Exercise on films with (010) faces: minimum direct gap and ionisation energy

We start from 14 films with (010) faces. For each of them the table gives the minimum direct gap and ionisation energy, calculated at the rev-vdW-DF2 level with CP2K 2026.2. The structures used here were not relaxed with the same method: they had been relaxed with r2SCAN beforehand.

```
crystal,crystal structure,film,minimum direct gap (eV),ionisation energy (eV)
Sr3As4(010),Fdd2,4.4 Å,1.112,3.54
Sc3In2N5(010),Immm,9.1 Å,1.272,4.26
ScAl5N6(010),C2/m,8.8 Å,0.815,4.83
Al4GaSb5(010),Imm2,10.9 Å,1.138,4.86
GaIn2AsP2(010),Imm2,18.4 Å,0.644,5.08
RuPSe(010),P2_1/c,5.9 Å,0.284,5.08
AlGa3PN3(010),Cm,8.3 Å,1.186,5.25
Al2GaAsP2(010),Imm2,7.8 Å,1.731,5.63
MgSiN2(010),Pna2_1,12.9 Å,3.186,5.73
BaTiAg2S4(010),I222,7.0 Å,1.235,5.80
GaAlN2(010),Cm,6.3 Å,2.277,6.02
LiInSe2(010),Pna2_1,12.6 Å,1.784,6.16
TaTlS3(010),Pnma,5.2 Å,1.280,6.32
Y2Si2O7(010),P2_1/c,16.2 Å,4.069,6.65
```

Crystals with a higher ionisation energy mostly have a larger minimum direct gap as well, although this is a tendency rather than a strict rule. Compare TaTlS3(010) with MgSiN2(010). Although TaTlS3(010) has the higher ionisation energy of the two (6.32 eV against 5.73 eV), its minimum direct gap of 1.280 eV is smaller than the 3.186 eV of MgSiN2(010).

Although MgSiN2(010) and BaTiAg2S4(010) agree closely in ionisation energy (5.73 eV and 5.80 eV), the minimum direct gap of MgSiN2(010) is 3.186 eV and that of BaTiAg2S4(010) is 1.235 eV. The minimum direct gap is largest for Y2Si2O7(010), at 4.069 eV, and smallest for RuPSe(010), at 0.284 eV.